## Crystals that contain boron and their calculated band gaps

Calculations with r2SCAN+rVV10, carried out in VASP, provide the band gaps of the 8 crystals that contain boron listed in the table below. Structural relaxation had been carried out beforehand with PBE+D3(BJ), and the resulting structures were used without further change. The column for the mean atomic mass is derived from the formula of each crystal rather than from the calculations.

```
crystal              band gap (eV)  mean atomic mass (u)
AlB5N6 (P-62m)                3.96                 13.76
AlBAsN (P-6m2)                0.00                 31.68
AlBAs2 (P-6m2)                0.00                 46.91
AlBSb2 (P-6m2)                0.00                 70.33
AlBN2 (P-6m2)                 2.85                 16.45
Al4B4AsP3N4 (P-6m2)           0.22                 23.44
AlBPN (P-6m2)                 0.29                 20.69
AlBP2 (P-6m2)                 0.28                 24.93
```

As a general tendency, rather than a rule, the crystals with a larger band gap are those with a lower mean atomic mass. AlBP2 departs from this tendency: its band gap is larger than that of Al4B4AsP3N4 (0.28 eV against 0.22 eV), yet its mean atomic mass is higher (24.93 u against 23.44 u). Among the 3 crystals that contain arsenic, the band gap averages 0.07 eV, whereas the remaining crystals average 1.48 eV.